## Calculated outward shift of the neighbours, maximum shift of a host atom and density of states near the Fermi level for point defects in crystals that contain nickel

Calculations with PBEsol in VASP gave the outward shift of the neighbours, maximum shift of a host atom and density of states near the Fermi level of the 9 point defects in crystals that contain nickel listed here.

| crystal | crystal structure | defect | mean outward shift of neighbours (Å) | max. shift of a host atom (Å) | DOS within 0.4 eV of the Fermi level (states/eV per atom) |
|---|---|---|---|---|---|
| NiSi | Pmmn | Si-on-Ni antisite, cell of 32 atoms | 0.018 | 0.150 | 0.4 |
| La2MgNi2 | P4/mbm | La vacancy, cell of 29 atoms | 0.057 | 0.210 | 0.7 |
| NiPdSi4 | R-3m | Pd-on-Ni antisite, cell of 24 atoms | 0.085 | 0.099 | 0.3 |
| Al3Ni2Cu | Cmmm | Ni-on-Cu antisite, cell of 24 atoms | −0.014 | 0.040 | 0.3 |
| FeNiB2 | Amm2 | B vacancy (site 2 of 2), cell of 23 atoms | −0.029 | 0.069 | 0.5 |
| AlNi | CsCl type | Al-on-Ni antisite, cell of 32 atoms | 0.101 | 0.101 | 0.4 |
| FeNi | R-3m | Fe-on-Ni antisite, cell of 32 atoms | 0.009 | 0.020 | 1.1 |
| Sc2Ni2Sn | P4/mbm | Sn-on-Ni antisite, cell of 30 atoms | 0.161 | 0.203 | 0.6 |
| MnNi2Sb | Heusler | Mn-on-Ni antisite, cell of 32 atoms | 0.003 | 0.024 | 0.6 |

- Of all entries, the outward shift of the neighbours of the Sn-on-Ni antisite in Sc2Ni2Sn was largest (0.161 Å), and that of the B vacancy in FeNiB2 was smallest (−0.029 Å).
- A larger outward shift of the neighbours generally went together with a larger maximum shift of a host atom.
- The Fe-on-Ni antisite in FeNi and the B vacancy in FeNiB2 did not follow this tendency. The Fe-on-Ni antisite in FeNi had the larger outward shift of the neighbours of the two (0.009 Å against −0.029 Å), but its maximum shift of a host atom of 0.020 Å was smaller than the 0.069 Å of the B vacancy in FeNiB2.
- The Pd-on-Ni antisite in NiPdSi4 also departed from the tendency when compared with the Si-on-Ni antisite in NiSi. Its outward shift of the neighbours was larger (0.085 Å against 0.018 Å), but its maximum shift of a host atom was smaller (0.099 Å against 0.150 Å).